The table lists the effective electron mass, density and band gap of 19 crystals that contain antimony, calculated with PBE in VASP. PBE usually gives volumes slightly larger than measured, and so densities slightly too low. The calculations do not establish that all of these crystals can be made. Some of them are purely theoretical.

| crystal | structure | electron mass (mₑ) | density (g/cm³) | band gap (eV) |
|---|---|---|---|---|
| Al5SbAs2P2 | I-4m2 | 0.38 | 3.3 | 0.974 |
| Ca2Cd2SbAsI2 | Fmm2 | 0.23 | 3.7 | 1.113 |
| Al3SbAs2 | C222 | 0.13 | 3.8 | 0.873 |
| Al2SbAs | Pca2_1 | 0.17 | 3.9 | 1.207 |
| Cs3SbAsBr9 | P3m1 | 0.44 | 4.0 | 2.035 |
| Al4Sb3As | Amm2 | 0.09 | 4.0 | 0.422 |
| Al8GaInSb10 | Cm | 0.07 | 4.4 | 0.740 |
| Al2InSbAs2 | Cm | 0.05 | 4.4 | 0.582 |
| TaSbO5 | I4mm | 0.90 | 4.8 | 1.685 |
| Sb4Te3S3 | C2/m | 0.16 | 5.2 | 0.327 |
| BaSrSb4O12 | P2/m | 0.42 | 5.3 | 2.784 |
| InTl2SbS4 | P-42m | 0.41 | 5.3 | 0.986 |
| Sb4Te4SeS | Pm | 0.15 | 5.6 | 0.301 |
| NbSbH2O6 | R-3 | 0.90 | 5.7 | 2.106 |
| AlNi2SbO6 | R3 | 0.36 | 5.9 | 0.904 |
| LaAl2SbO6 | R3 | 0.54 | 6.1 | 3.245 |
| LaAl2SbO6 | R32 | 0.31 | 6.2 | 1.758 |
| LaSbO4 | Cmc2_1 | 0.52 | 6.4 | 2.029 |
| KNa2Au3Sb2 | R3m | 0.11 | 6.6 | 0.362 |

In most pairs of crystals, the one with the larger effective electron mass also has the larger band gap. TaSbO5 and BaSrSb4O12 go against this tendency: TaSbO5 has the larger effective electron mass (0.90 mₑ against 0.42 mₑ), yet its band gap is smaller (1.685 eV against 2.784 eV). Of the crystals, 7 contain oxygen. Their mean effective electron mass is 0.56 mₑ, compared with 0.20 mₑ for the rest.